Using VASP 6.6.1 with LDA, the lattice parameter a, shear modulus and elastic constant C12 were calculated for 9 crystals of space group Pm-3m that contain nitrogen. The table shows the results.

<table>
<tr><th>crystal</th><th>a (Å)</th><th>shear modulus (GPa)</th><th>C12 (GPa)</th></tr>
<tr><td>InBi3N4</td><td>4.97</td><td>72.76</td><td>85.88</td></tr>
<tr><td>Sc3InN</td><td>4.37</td><td>93.84</td><td>59.37</td></tr>
<tr><td>YGa3N4</td><td>4.42</td><td>108.38</td><td>148.42</td></tr>
<tr><td>ScIn3N4</td><td>4.58</td><td>114.20</td><td>139.60</td></tr>
<tr><td>Y3InN4</td><td>4.78</td><td>120.77</td><td>94.01</td></tr>
<tr><td>Ga3InN4</td><td>4.32</td><td>134.72</td><td>166.09</td></tr>
<tr><td>Al3InN4</td><td>4.22</td><td>176.93</td><td>169.00</td></tr>
<tr><td>Sc3TiN4</td><td>4.36</td><td>193.15</td><td>111.43</td></tr>
<tr><td>Ti4C3N</td><td>4.24</td><td>215.88</td><td>130.57</td></tr>
</table>

In most cases, a crystal with a higher shear modulus has a smaller lattice parameter a. Compare Y3InN4 with Sc3InN. The shear modulus of Y3InN4 is higher (120.77 GPa against 93.84 GPa), while its lattice parameter a is larger (4.78 Å against 4.37 Å). Looking at the lattice parameter a column, the largest value belongs to InBi3N4 (4.97 Å) and the smallest to Al3InN4 (4.22 Å).